# Crystals of space group P3m1: calculated volume per atom and density of states near the Fermi level

The values of volume per atom and density of states near the Fermi level below were calculated, not measured. They cover 10 crystals of space group P3m1 and were obtained with rev-vdW-DF2 in CP2K 2026.2.

```json
[
  {"crystal": "B2SbN", "volume per atom (Å³)": 12.368, "DOS within 0.2 eV of the Fermi level (states/eV per atom)": 0.24},
  {"crystal": "Al2Ga2AsN3", "volume per atom (Å³)": 14.417, "DOS within 0.2 eV of the Fermi level (states/eV per atom)": 0.14},
  {"crystal": "TaMoSe2S2", "volume per atom (Å³)": 20.073, "DOS within 0.2 eV of the Fermi level (states/eV per atom)": 0.43},
  {"crystal": "HfMoTeS3", "volume per atom (Å³)": 21.497, "DOS within 0.2 eV of the Fermi level (states/eV per atom)": 0.53},
  {"crystal": "ZrMoTeS3", "volume per atom (Å³)": 21.634, "DOS within 0.2 eV of the Fermi level (states/eV per atom)": 0.62},
  {"crystal": "CuPdSnBi", "volume per atom (Å³)": 21.792, "DOS within 0.2 eV of the Fermi level (states/eV per atom)": 0.41},
  {"crystal": "TaWTeSe3", "volume per atom (Å³)": 22.819, "DOS within 0.2 eV of the Fermi level (states/eV per atom)": 0.60},
  {"crystal": "CuAuSnBi", "volume per atom (Å³)": 23.249, "DOS within 0.2 eV of the Fermi level (states/eV per atom)": 0.46},
  {"crystal": "Ge3Sn", "volume per atom (Å³)": 27.133, "DOS within 0.2 eV of the Fermi level (states/eV per atom)": 0.10},
  {"crystal": "SnTeS", "volume per atom (Å³)": 27.894, "DOS within 0.2 eV of the Fermi level (states/eV per atom)": 0.38}
]
```

The highest density of states near the Fermi level belongs to ZrMoTeS3. The lowest belongs to Ge3Sn. In these data, the volume per atom does not follow the density of states near the Fermi level in any clear way. Averaged over the 4 crystals that contain tellurium, the density of states near the Fermi level is 0.53 states/eV per atom. The remaining crystals give 0.30 states/eV per atom.